The table holds calculated change in volume per atom and density of states near the Fermi level. It covers 12 point defects in crystals that contain tungsten. The calculations used r2SCAN+rVV10 in the unnamed code.

| crystal | crystal structure | defect | change in volume (%) | DOS within 0.4 eV of the Fermi level (states/eV per atom) |
|---|---|---|---|---|
| WC | WC type | O-doped, cell of 36 atoms | -0.04 | 0.097 |
| TiW2CN2 | P-6m2 | Mo-doped, cell of 24 atoms | -0.08 | 0.233 |
| WB2 | P6_3/mmc | Ta-doped, cell of 48 atoms | 0.34 | 0.249 |
| VWTe2Se2 | P-6m2 | Sb-doped, cell of 24 atoms | 0.18 | 0.275 |
| ReW3SeS7 | P3m1 | F-doped, cell of 36 atoms | -1.26 | 0.298 |
| ReWTeS3 | P2_1/m | Cl-doped, cell of 24 atoms | -0.07 | 0.349 |
| Al2WMo5 | P-4m2 | Ti-doped, cell of 32 atoms | 0.06 | 0.399 |
| Hf3WSe8 | Pmm2 | Bi-doped, cell of 24 atoms | 0.51 | 0.451 |
| ReW6 | C2/m | 16.7% V | -2.36 | 0.482 |
| Nb4WMo3 | P4/mmm | Mn-doped, cell of 32 atoms | -0.81 | 0.657 |
| NbWSe4 | P-6m2 | 25% Cl | -3.32 | 0.715 |
| Nb2W | P-3m1 | Ta-doped, +1% biaxial strain in the (0001) plane, cell of 27 atoms | 0.31 | 0.898 |

In this table the change in volume per atom and the density of states near the Fermi level show no clear relation. Bi-doped Hf3WSe8 has the largest change in volume per atom in the table, 0.51 %. NbWSe4 with 25% Cl has the smallest change in volume per atom, -3.32 %.